Computed density, Fermi velocity and volume per atom of crystals of space group C2/m

All values in the table come from PBE calculations in the unnamed plane-wave code, and they cover the density, Fermi velocity and volume per atom of 16 crystals of space group C2/m.

| crystal | density (g/cm³) | mean Fermi velocity (×10⁵ m/s) | volume per atom (Å³) |
|---|---|---|---|
| S | 2.62 | 4.57 | 20.3 |
| GaInP2 | 5.34 | 6.53 | 19.2 |
| Se | 5.65 | 5.89 | 23.2 |
| GaInAs2 | 6.41 | 6.97 | 21.7 |
| Te | 6.42 | 6.30 | 33.0 |
| GaInSb2 | 6.80 | 9.56 | 26.1 |
| FeNi | 8.37 | 2.74 | 11.4 |
| Mg2PdPt | 8.74 | 7.27 | 16.6 |
| In2PdPt | 11.75 | 7.97 | 18.8 |
| Fe2NiPt | 11.87 | 3.15 | 12.8 |
| Ni2AgAu | 12.06 | 2.81 | 14.5 |
| NiCu2Pt | 12.46 | 4.59 | 12.7 |
| AgHgPd2 | 12.54 | 5.77 | 17.3 |
| CoNi2Pt | 12.54 | 2.55 | 12.3 |
| AgAuPd2 | 13.03 | 5.29 | 16.5 |
| NiPt | 15.67 | 2.63 | 13.4 |

In terms of Fermi velocity, the range runs from 2.55 ×10⁵ m/s for CoNi2Pt up to 9.56 ×10⁵ m/s for GaInSb2. Broadly speaking, a crystal with a higher Fermi velocity also has a larger volume per atom, but the pattern is not strict.

Compare Mg2PdPt with S. The Fermi velocity of Mg2PdPt is higher (7.27 ×10⁵ m/s against 4.57 ×10⁵ m/s), and still its volume per atom of 16.6 Å³ is smaller than that of S, which is 20.3 Å³. Likewise, In2PdPt has a higher Fermi velocity than Se, 7.97 ×10⁵ m/s against 5.89 ×10⁵ m/s, but a smaller volume per atom, 18.8 Å³ against 23.2 Å³. Averaged over the 6 crystals that contain nickel, the Fermi velocity comes to 3.08 ×10⁵ m/s. For the rest it is 6.61 ×10⁵ m/s. With one element moving down its group, as in GaInP2 6.53 ×10⁵ m/s, GaInAs2 6.97 ×10⁵ m/s, GaInSb2 9.56 ×10⁵ m/s, the Fermi velocity rises throughout.

Compared with measurements, volumes from PBE are usually slightly too large, and the densities correspondingly slightly too small.